For 7 crystals of space group P2_1 that contain oxygen, the bulk modulus, shear modulus and Poisson's ratio were calculated with PBEsol in VASP 6.6.1. The results follow.

| crystal | bulk modulus (GPa) | shear modulus (GPa) | Poisson's ratio |
|---|---|---|---|
| SnSiO4 | 25.3 | 25.1 | 0.13 |
| NbInS2O2 | 72.0 | 37.8 | 0.28 |
| YTaO4 | 168.3 | 87.8 | 0.28 |
| ScTaO4 | 201.7 | 99.6 | 0.29 |
| ZrNbNO3 | 219.5 | 103.9 | 0.30 |
| TiNbNO3 | 228.7 | 110.6 | 0.29 |
| HfNbNO3 | 231.4 | 111.9 | 0.29 |

The order of the crystals by bulk modulus matches their order by shear modulus without exception. For the 3 entries that contain nitrogen, the mean shear modulus comes to 108.8 GPa. For the rest it is 62.6 GPa.